What follows is a table of effective hole mass, minimum direct gap and effective electron mass for 11 crystals of three elements, computed with GPAW at the r2SCAN level. The geometries come from an earlier relaxation with rev-vdW-DF2 and were kept as they were for the present calculations. The mean atomic mass listed here follows from the formula and is therefore independent of the calculations.

| crystal | hole mass (mₑ) | minimum direct gap (eV) | electron mass (mₑ) | mean atomic mass (u) |
|---|---|---|---|---|
| GaBP2 (P-6m2) | 0.7 | 1.2 | 0.3 | 35.62 |
| Ge4TeSe3 (P4mm) | 0.1 | 0.6 | 0.2 | 81.88 |
| LiPO2 (P4mm) | 0.9 | 1.7 | 0.6 | 17.48 |
| Ge2SeS (Pmn2_1) | 0.3 | 1.3 | 0.3 | 64.07 |
| Y2Ge2Te5 (P-3m1) | 0.9 | 1.0 | 0.6 | 106.79 |
| Lu2Ge2Te5 (P-3m1) | 0.8 | 0.9 | 0.6 | 125.91 |
| LiSbO2 (P4mm) | 1.0 | 2.0 | 0.6 | 40.17 |
| LiAsO2 (P4mm) | 1.3 | 1.8 | 0.5 | 28.46 |
| GeSnO2 (Cmc2_1) | 1.0 | 2.5 | 0.4 | 55.83 |
| Sc2Ge2S5 (P-3m1) | 0.4 | 1.1 | 0.4 | 43.94 |
| Sn4SeS3 (Pm) | 0.5 | 1.1 | 0.2 | 81.25 |

Of all entries, LiAsO2 has the largest effective hole mass, at 1.3 mₑ, while Ge4TeSe3 has the smallest effective hole mass, at 0.1 mₑ. A larger effective electron mass mostly goes together with a larger effective hole mass in this set, with some exceptions. One departure from this trend is Lu2Ge2Te5: its effective electron mass of 0.6 mₑ is larger than that of GeSnO2 (0.4 mₑ), yet its effective hole mass, 0.8 mₑ, is smaller than the 1.0 mₑ of GeSnO2. In addition, the data set shows LiPO2 with a larger effective electron mass than LiAsO2 (0.6 mₑ and 0.5 mₑ, respectively), and LiPO2 still ends up with a smaller effective hole mass, 0.9 mₑ as opposed to 1.3 mₑ. In the series LiPO2 0.9 mₑ, LiAsO2 1.3 mₑ, LiSbO2 1.0 mₑ, where only one element changes as it moves down its group, the effective hole mass does not change in one direction throughout. Splitting the table into the 3 crystals that contain selenium and all others gives mean effective hole masses of 0.3 mₑ and 0.9 mₑ, respectively.